The table below lists the calculated ionisation energy, band gap and electron affinity of 7 films that contain antimony. All values were obtained with AM05 in SIESTA 5.4.2.

```
crystal            crystal structure                     film  ionisation energy (eV)  band gap (eV)  electron affinity (eV)
SbAs(11-20)                      R3m                   10.1 Å                     4.6           0.22                    4.36
ZnSnSb2(110)                   I-42d                    8.8 Å                     4.4           0.17                    4.25
Cd2Si2SbP3(11-20)                  –   8 Å, Sb at the surface                     4.6           0.40                    4.21
GaIn2Sb3(11-20)                 P3m1                    4.5 Å                     4.7           1.15                    3.54
Zn3SbP5(001)                       –  14 Å, Sb at the surface                     4.1           1.29                    2.78
Ca2SbBr(11-20)                 P-6m2                    7.9 Å                     3.5           1.43                    2.09
Cs5Sr2Sb3(100)                I4/mmm                   11.7 Å                     1.3           0.40                    0.88
```

As a rule, though not without exceptions, the ionisation energy rises with the electron affinity. The tendency does not hold everywhere. For ZnSnSb2(110), the electron affinity is 4.25 eV, above the 3.54 eV of GaIn2Sb3(11-20), but the ionisation energy of ZnSnSb2(110), 4.4 eV, is lower than that of GaIn2Sb3(11-20), 4.7 eV. Among these crystals, SbAs(11-20) has the largest electron affinity, at 4.36 eV, and Cs5Sr2Sb3(100) the smallest, at 0.88 eV.